## The mean nearest-neighbour distance, formation energy and bulk modulus of crystals that contain tellurium from calculation

This table holds calculated mean nearest-neighbour distance, formation energy and bulk modulus for 7 crystals that contain tellurium. The calculations used revPBE+D3(BJ) and were run in CP2K 2026.2.

| crystal | structure | mean nearest-neighbour distance (Å) | formation energy (eV/atom) | bulk modulus (GPa) |
|---|---|---|---|---|
| Cd5TeSe4 | I-4m2 | 2.6660 | −0.4571 | 48 |
| Cd2HgTe2Se | I-4m2 | 2.7378 | −0.3480 | 45 |
| Cd4Te3Se | P-43m | 2.7198 | −0.3425 | 45 |
| CdHgTeSe | P3m1 | 2.6999 | −0.2226 | 45 |
| AgTeSe2 | I4/mmm | 2.8177 | −0.0253 | 76 |
| AgTe2Se | I4/mmm | 2.8827 | −0.0233 | 69 |
| AgTe3 | Im-3m | 3.0109 | −0.0013 | 63 |

At the top of the formation energy range is AgTe3 with −0.0013 eV/atom, and at the bottom is Cd5TeSe4 with −0.4571 eV/atom. Where the mean nearest-neighbour distance is larger, the formation energy is mostly higher too. Cd2HgTe2Se does not follow this: its mean nearest-neighbour distance is larger than that of CdHgTeSe (2.7378 Å against 2.6999 Å), yet its formation energy is lower (−0.3480 eV/atom against −0.2226 eV/atom). The 4 crystals that contain cadmium have a mean formation energy of −0.3426 eV/atom, the others a mean of −0.0166 eV/atom.